**Table of mean nearest-neighbour distance, density of states near the Fermi level and density for crystals that contain silicon**

This table collects calculated mean nearest-neighbour distance, density of states near the Fermi level and density for 14 crystals that contain silicon, obtained with PBEsol in GPAW. The mean atomic mass is not a result of the calculations but follows from the formula.

| crystal | mean nearest-neighbour distance (Å) | DOS within 0.2 eV of the Fermi level (states/eV per atom) | density (g/cm³) | mean atomic mass (u) |
|---|---|---|---|---|
| Si4PbC5 (P3m1) | 1.907 | 0.0 | 5.369 | 38 |
| Si5C3 (Pmm2) | 1.939 | 0.3 | 2.864 | 22 |
| TiCoSi (P-62m) | 2.393 | 0.7 | 5.917 | 45 |
| Si3GeSn2 (P3m1) | 2.476 | 0.2 | 4.357 | 66 |
| SrHfRu4Si4 (C2/m) | 2.479 | 0.5 | 8.019 | 78 |
| Cu3Si (P-6m2) | 2.513 | 0.3 | 7.575 | 55 |
| CoPdPtSi3 (P4mm) | 2.521 | 0.5 | 9.566 | 74 |
| LaIrSi3 (I4mm) | 2.527 | 0.3 | 7.736 | 83 |
| HfWSi (P3m1) | 2.551 | 0.5 | 12.378 | 130 |
| SiGe3Sn4 (Cm) | 2.555 | 0.1 | 5.331 | 90 |
| TiTa2VSi4 (Pmm2) | 2.584 | 0.5 | 8.078 | 72 |
| LaTiSi2 (Pmn2_1) | 2.615 | 0.7 | 5.244 | 61 |
| LaAu2Si2 (I4/mmm) | 2.626 | 0.3 | 10.187 | 118 |
| InAuSi (I4mm) | 2.808 | 0.4 | 9.870 | 113 |

The density ranges from 2.864 g/cm³ for Si5C3 to 12.378 g/cm³ for HfWSi. As a tendency, the density increases with the mean atomic mass. The tendency does not hold for SiGe3Sn4 and TiTa2VSi4. Although SiGe3Sn4 has a higher mean atomic mass, 90 u against 72 u, its density of 5.331 g/cm³ is lower than the 8.078 g/cm³ of TiTa2VSi4. The atoms of SiGe3Sn4 are heavier on average, yet it is the less dense of the two. Its atoms take up more room, with a volume per atom of 28.07 Å³ against 14.73 Å³ for TiTa2VSi4. Density is mean atomic mass divided by volume per atom. The larger volume therefore accounts for the difference. Si3GeSn2 and Si4PbC5 also depart from the tendency. Although Si3GeSn2 has the higher mean atomic mass of the two (66 u against 38 u), its density of 4.357 g/cm³ is lower than the 5.369 g/cm³ found for Si4PbC5. One might expect Si3GeSn2 to be denser, because its atoms are heavier. They also take up more room, however. The volume per atom is 25.05 Å³ for Si3GeSn2 and 11.74 Å³ for Si4PbC5. With density given by mass over volume per atom, this makes Si3GeSn2 the less dense of the two.